Below are 15 point defects in crystals that contain barium. The substitution energy and change in volume per atom shown for them are PET-OMat-S results from UPET.

| crystal | crystal structure | defect | substitution energy (eV) | change in volume (%) |
|---|---|---|---|---|
| BaMg2 | P6_3/mmc | Ca-doped, cell of 36 atoms | 0.03 | -1.4 |
| Ba2LaCu3O6 | P4/mmm | Sr-doped, cell of 24 atoms | 0.01 | -1.7 |
| BaTiO3 | P4mm | Rb-doped, cell of 40 atoms | 3.78 | 1.9 |
| BaY2O4 | spinel | Cs-doped, cell of 56 atoms | 3.84 | 0.8 |
| BaMg2Al2 | Cm | Hg-doped, cell of 30 atoms | -0.39 | 0.5 |
| Ba2AgSi3 | Fddd | In-doped, cell of 24 atoms | 0.51 | 2.6 |
| Ba2NaLiH6 | Fm-3m | Cd-doped, cell of 40 atoms | 0.88 | 0.1 |
| Ba3LiN | P6_3/mmc | Al-doped, cell of 30 atoms | -0.01 | -2.8 |
| BaPd2As2 | I4/mmm | Y-doped, cell of 25 atoms | -0.27 | -2.1 |
| Ba2In2O5 | Ima2 | Pb-doped, cell of 36 atoms | 1.72 | 1.6 |
| BaMg2Ge2 | I4/mmm | Pb-doped, cell of 25 atoms | 0.94 | 2.2 |
| Ba3Zn2Au2P4 | P-3m1 | Cu-doped, cell of 44 atoms | 0.60 | -0.6 |
| BaMgSe2 | R-3m | Bi-doped, cell of 28 atoms | 3.13 | 2.7 |
| BaCu2O2 | I4_1/amd | Cs-doped, cell of 30 atoms | 2.40 | 2.2 |
| BaAl9Fe2 | P6/mmm | Mn-doped, cell of 24 atoms | 0.65 | 0.8 |

The change in volume per atom and the substitution energy tend to move together. A larger change in volume per atom usually comes with a higher substitution energy. There can be exceptions. Not every pair follows this. For In-doped Ba2AgSi3, the change in volume per atom is 2.6 %, above the 0.8 % of Cs-doped BaY2O4. But the substitution energy of In-doped Ba2AgSi3 is 0.51 eV, which is lower than the 3.84 eV of Cs-doped BaY2O4. One more exception involves Hg-doped BaMg2Al2 and Ca-doped BaMg2. On change in volume per atom, Hg-doped BaMg2Al2 is ahead with the larger value: 0.5 % against -1.4 %. On substitution energy, though, Hg-doped BaMg2Al2 comes out lower: -0.39 eV against 0.03 eV. In the table, Bi-doped BaMgSe2 has the largest change in volume per atom. That value is 2.7 %. At the other end sits Al-doped Ba3LiN, with -2.8 %.

The defects carry no charge. Their energies are given for exchange of atoms with the pure elements.